# Calculated maximum atomic spin moment and defect formation energy for point defects in crystals that contain sulfur

GPAW calculations at the PBE+D3(BJ) level provide the maximum atomic spin moment and defect formation energy listed here for 13 point defects in crystals that contain sulfur.

| crystal | crystal structure | defect | max. spin moment of an atom (μB) | defect formation energy (eV) |
|---|---|---|---|---|
| VMoSe2S2 | P-6m2 | V vacancy, cell of 23 atoms | 0.00 | 5.402 |
| WMoTeS3 | P3m1 | S vacancy (site 5 of 6), cell of 35 atoms | 0.01 | 3.504 |
| W3MoSe7S | P3m1 | Se-on-W antisite (site 2 of 3), cell of 36 atoms | 0.02 | 4.937 |
| TiWTe2S2 | P-6m2 | W vacancy, cell of 23 atoms | 0.05 | 5.758 |
| ZrHf2Se3S3 | P3m1 | Hf vacancy (next to 6 Se), cell of 35 atoms | 0.14 | 7.083 |
| NbS2Cl2 | C2/m | Nb vacancy, cell of 29 atoms | 0.16 | 5.522 |
| SbSBr | Pnma | S-on-Br antisite, cell of 24 atoms | 0.19 | 1.871 |
| TiSnSeS3 | P3m1 | S vacancy (site 1 of 3), cell of 23 atoms | 0.43 | 2.485 |
| VMoTeS3 | P3m1 | S-on-Mo antisite, cell of 24 atoms | 0.52 | 3.949 |
| VMoTe3S | P3m1 | Mo vacancy, cell of 23 atoms | 0.56 | 2.948 |
| VWS4 | P-6m2 | W vacancy, cell of 23 atoms | 0.65 | 6.452 |
| VWSe2S2 | P-6m2 | Se vacancy, cell of 23 atoms | 0.65 | 2.892 |
| NbVW2S8 | P3m1 | S-on-W antisite (site 2 of 2), cell of 36 atoms | 0.74 | 5.443 |

No clear relation between defect formation energy and maximum atomic spin moment can be seen in this table. The Nb vacancy in NbS2Cl2 and the S-on-W antisite in NbVW2S8 have nearly the same defect formation energy (5.522 eV and 5.443 eV) but clearly different maximum atomic spin moment, 0.16 μB against 0.74 μB. Maximum atomic spin moment averages 0.52 μB among the 6 crystals that contain vanadium and 0.14 μB among the others. Maximum atomic spin moment ranges from 0.00 μB for the V vacancy in VMoSe2S2 to 0.74 μB for the S-on-W antisite in NbVW2S8.

All defects are taken as neutral, with energies referred to atoms exchanged with the pure elements.